All density, mean nearest-neighbour distance, median optical transition energy and reflectance at 589 nm values for the 7 crystals that contain oxygen below were calculated in VASP at the BEEF-vdW level.

```
crystal                    density (g/cm³)  mean nearest-neighbour distance (Å)  median optical transition energy (eV)  reflectance at 589 nm (%)
Sc2Ge2O7 (C2/m)                       4.04                               1.8269                                  8.068                       11.3
AlAgO2 (R-3m)                         6.01                               1.9946                                  4.770                       19.6
SrSiO3 (cubic perovskite)             5.36                               2.0038                                 11.169                       11.3
ScAl2Ag3O6 (C2/m)                     5.78                               2.0130                                  4.930                       20.2
Sr2SiGeO6 (P4/mmm)                    5.71                               2.0175                                  9.707                       13.8
Sr2SiGeO6 (Pmma)                      5.71                               2.0202                                  9.652                       13.5
ScAgO2 (R-3m)                         5.33                               2.1233                                  5.358                       19.9
```

There is a general tendency for the median optical transition energy to be lower in crystals whose reflectance at 589 nm is higher. The tendency does not hold for every pair. Sr2SiGeO6 (P4/mmm) has the higher reflectance at 589 nm (13.8 % against 11.3 % for Sc2Ge2O7), yet its median optical transition energy of 9.707 eV is higher than that of Sc2Ge2O7, at 8.068 eV. A mean median optical transition energy of 5.019 eV is found for the 3 crystals that contain silver, against 9.649 eV for all other entries. The median optical transition energy ranges from 4.770 eV for AlAgO2 up to 11.169 eV for SrSiO3.